### Calculated band gap, density, lattice parameter a and lattice parameter b for crystals of space group P1 that contain selenium

The table lists 11 crystals of space group P1 that contain selenium. For each, it gives the band gap, density, lattice parameter a and lattice parameter b. All values were calculated with HSE06 in VASP.

```
crystal        band gap (eV)  density (g/cm³)  a (Å)  b (Å)
Pt8SeS7                 1.22             11.2   6.45  6.483
Hf3TiSe8                1.11              7.7   6.29  6.367
HfTi3Se8                0.79              6.4   6.20  6.225
BeCu2GeTe3Se            0.87              5.7   5.83  5.864
ZnCuAgSnSe4             0.97              5.6   7.09  7.100
BeCu2GeTeSe3            1.23              5.5   5.62  5.669
Ga4Te5Se                1.57              5.3   7.19  7.222
Ga2TeSe2                2.05              5.1   6.91  6.941
AlGa3Te2Se2S2           2.77              4.3   7.20  7.224
Al2TeSe2                2.95              4.1   6.91  6.931
Al3GaTe2Se2S2           2.78              3.8   7.21  7.215
```

Al3GaTe2Se2S2 has the largest lattice parameter a in the table, at 7.21 Å. BeCu2GeTeSe3 has the smallest, at 5.62 Å. A larger lattice parameter a mostly goes with a larger lattice parameter b. The link is not strict. Not every pair fits. Al3GaTe2Se2S2 has the larger lattice parameter a, 7.21 Å compared with 7.19 Å for Ga4Te5Se. Its lattice parameter b, 7.215 Å, is smaller than the 7.222 Å of Ga4Te5Se. Consider the crystals that contain gallium. There are 4 of them. On average their lattice parameter a is 7.13 Å, against 6.34 Å for the others.